# Maximum atomic spin moment and gap between filled and empty levels computed for point defects in crystals that contain cadmium

For 13 point defects in crystals that contain cadmium, maximum atomic spin moment and gap between filled and empty levels were calculated with HSE06 using VASP 6.6.1 and are tabulated below. Structures were relaxed beforehand with PBE.

| crystal | crystal structure | defect | max. spin moment of an atom (μB) | gap between filled and empty levels (eV) |
|---|---|---|---|---|
| Cs6ZnCdBr10 | I-42m | Cs interstitial, cell of 37 atoms | 0.27 | 1.10 |
| CdF2 | fluorite | F interstitial, cell of 25 atoms | 0.65 | 1.02 |
| MgZnCd4Te6 | Cm | Sb-doped, cell of 36 atoms | 0.33 | 0.96 |
| Cd2HgSeS2 | P3m1 | Mn-doped, cell of 24 atoms | 4.48 | 0.90 |
| CdI2 | – | Tl-doped, sheet, cell of 36 atoms | 0.26 | 0.61 |
| CdS | wurtzite | 5.56% As, −0.8% biaxial strain in the (0001) plane | 0.28 | 0.55 |
| HgCdTe2 | R3m | Te-on-Cd antisite, cell of 28 atoms | 0.00 | 0.53 |
| Zn3Cd2PbSe6 | Cm | Cd vacancy (site 1 of 2), cell of 35 atoms | 0.19 | 0.40 |
| Zn2Cd2SiGeS8 | C2/m | Sb-doped, cell of 56 atoms | 0.09 | 0.24 |
| MgZnCd2Te4 | I-4 | Au-doped, cell of 32 atoms | 0.15 | 0.16 |
| Cd3Te2Se | Imm2 | Sb-doped, cell of 30 atoms | 0.20 | 0.15 |
| Al2CdTe4 | I-4 | Zn-doped, cell of 35 atoms | 0.07 | 0.06 |
| ZnCdTe2 | P3m1 | Al-doped, cell of 36 atoms | 0.06 | 0.00 |

Mn-doped Cd2HgSeS2 has the largest maximum atomic spin moment (4.48 μB), the Te-on-Cd antisite in HgCdTe2 the smallest maximum atomic spin moment (0.00 μB). A larger gap between filled and empty levels tends to go with a larger maximum atomic spin moment, with some exceptions. Compared with Sb-doped Cd3Te2Se, the Te-on-Cd antisite in HgCdTe2 has the larger gap between filled and empty levels (0.53 eV against 0.15 eV), yet its maximum atomic spin moment of 0.00 μB is smaller than the 0.20 μB of Sb-doped Cd3Te2Se. The tendency fails for the Cs interstitial in Cs6ZnCdBr10 and Mn-doped Cd2HgSeS2 too: although the gap between filled and empty levels of the Cs interstitial in Cs6ZnCdBr10 (1.10 eV) is larger than that of Mn-doped Cd2HgSeS2 (0.90 eV), its maximum atomic spin moment (0.27 μB) is smaller than that of Mn-doped Cd2HgSeS2 (4.48 μB). Mean maximum atomic spin moment: 1.62 μB for the 3 crystals that contain selenium, 0.22 μB for the rest.